## Computed elastic constant C11, band gap, elastic constant C12 and elastic constant C44 across crystals that contain selenium

Below are the elastic constant C11, band gap, elastic constant C12 and elastic constant C44 for 6 crystals that contain selenium, calculated with PBEsol as implemented in VASP 6.6.1.

```
crystal     structure  C11 (GPa)  band gap (eV)  C12 (GPa)  C44 (GPa)
TiSiSe         P4/nmm     250.45          0.000      85.54      97.57
SrPbSe2          R-3m      82.85          1.366      25.11      41.55
Ge4Se3S        P4/mmm     132.62          0.000      64.73      32.65
Pb3Te2Se        P-6m2      61.58          0.526      34.14      31.59
Zn2CdTe2Se      I-4m2      83.86          0.754      26.61      27.65
Sn4PbSe5       I4/mmm      96.40          0.000      60.21      17.13
```

On the whole, a larger band gap goes along with a lower elastic constant C12 in this set.